**Crystals of space group R-3m compared by elastic constant C11 and elastic constant C12**

This table summarises the elastic constant C11 and elastic constant C12 of 13 crystals of space group R-3m. The values are not measured but were calculated with EAM in LAMMPS 22 Jul 2025. Unlike the other quantities, the mean atomic mass is not calculated but derived from the chemical formula.

```
crystal    C11 (GPa)  mean atomic mass (u)  C12 (GPa)
FeCo2Pt4         352                   136        197
FeCoNi2          284                    58        115
Co3Ni3Cu2        220                    60         94
FeCo2Pd4         290                    86        148
Al2Co2Cu         139                    47         62
Fe5Cu3           208                    59         95
Ni3Pd            254                    71        113
TiMo3            350                    84        146
Co3Cu            267                    60        117
Fe2Ni5           286                    58        121
Zr2Ta3           240                   145        125
Fe4Co3           239                    57        104
FeCo2Ni4         294                    58        120
```

The elastic constant C12 ranges from 62 GPa for Al2Co2Cu to 197 GPa for FeCo2Pt4. The table shows a broad tendency for the elastic constant C11 to follow the elastic constant C12: where the elastic constant C12 is higher, the elastic constant C11 is usually higher too. Zr2Ta3 departs from this trend. Its elastic constant C12 is higher than that of FeCoNi2 (125 GPa against 115 GPa), yet its elastic constant C11 is lower (240 GPa against 284 GPa). A regular increase in the elastic constant C12 is seen when a single element is replaced by heavier members of its group: FeCo2Ni4 120 GPa, FeCo2Pd4 148 GPa, FeCo2Pt4 197 GPa. Separating out the 4 crystals that contain copper gives a mean elastic constant C12 of 92 GPa for this group and 132 GPa for the others.